### Calculated Young's modulus, mean nearest-neighbour distance and transverse speed of sound of crystals that contain chlorine

For 12 crystals that contain chlorine we list here the Young's modulus, mean nearest-neighbour distance and transverse speed of sound, which were obtained from calculations with PET-OMAD-S, carried out in UPET.

| crystal | Young's modulus (GPa) | mean nearest-neighbour distance (Å) | transverse speed of sound (km/s) |
|---|---|---|---|
| Li4H3Cl (Pm-3m) | 66.98 | 2.245 | 4.870 |
| Li6MgCl8 (Fm-3m) | 45.89 | 2.513 | 2.899 |
| Li4AgCl5 (R-3m) | 45.32 | 2.559 | 2.404 |
| SrCl2 (Pnnm) | 25.56 | 2.866 | 1.869 |
| NaAgCl2 (P-3m1) | 32.00 | 2.756 | 1.729 |
| Ba2CuClO2 (R-3m) | 36.72 | 2.294 | 1.716 |
| Ba2SbCl (R-3m) | 32.50 | 3.374 | 1.664 |
| CsGeI2Cl (Pmmm) | 26.90 | 3.013 | 1.515 |
| CsSnICl2 (P4/mmm) | 23.30 | 3.049 | 1.485 |
| Cs2InTlCl6 (P4/mmm) | 23.40 | 2.861 | 1.457 |
| Cs2BrCl (R-3m) | 15.78 | 3.492 | 1.301 |
| Cs2Au2Br3Cl3 (Fmm2) | 17.07 | 2.658 | 1.100 |

Of the crystals listed, Li4H3Cl has the highest Young's modulus, 66.98 GPa, and Cs2BrCl the lowest, at 15.78 GPa. A tendency can be seen between the two properties, in that a higher Young's modulus usually comes with a higher transverse speed of sound. The tendency does not hold everywhere. Compared with SrCl2, Ba2SbCl has the higher Young's modulus (32.50 GPa against 25.56 GPa) but a transverse speed of sound that is lower, 1.664 km/s against 1.869 km/s. Grouping the crystals shows a mean Young's modulus of 52.73 GPa for the 3 that contain lithium, set against 25.91 GPa for all the others.

These results do not establish that each crystal can be made, since calculations of this kind cannot show that. Some of the crystals exist only on paper.